This brief collects calculated values of volume per atom, density, effective hole mass and effective electron mass for 6 crystals that contain antimony. All calculations were done with PBE+D3(BJ) in GPAW 26.7.0.

| crystal | structure | volume per atom (Å³) | density (g/cm³) | hole mass (mₑ) | electron mass (mₑ) |
|---|---|---|---|---|---|
| HfSb2H2O6 | P-3m1 | 15.382 | 5.10 | 2.474 | 0.54 |
| Al4Sb2AsP | Cm | 25.072 | 3.79 | 0.222 | 0.14 |
| Sc3SbTe3Se3 | Pm | 26.813 | 5.43 | 0.333 | 0.85 |
| Sb2Te3 | Pnma | 31.434 | 6.62 | 1.298 | 0.20 |
| Sb2AsPS6 | Cm | 24.323 | 3.70 | 0.757 | 0.59 |
| Al2SbAs | Pmn2_1 | 25.724 | 4.04 | 0.338 | 0.35 |

As a rule, the density is higher where the volume per atom is larger, though the trend is not strict. Compare Al4Sb2AsP with HfSb2H2O6: the volume per atom is 25.072 Å³ for Al4Sb2AsP and 15.382 Å³ for HfSb2H2O6, so Al4Sb2AsP has the larger volume per atom. Its density, however, is lower, 3.79 g/cm³ against 5.10 g/cm³. Mean atomic mass divided by volume per atom gives the density. For mass in u and volume in Å³, a factor of 1.6605 converts this to g/cm³. The 3 crystals that contain arsenic have a mean density of 3.84 g/cm³, while the others have a mean of 5.72 g/cm³. The density is highest for Sb2Te3 and lowest for Sb2AsPS6, with values of 6.62 g/cm³ and 3.70 g/cm³.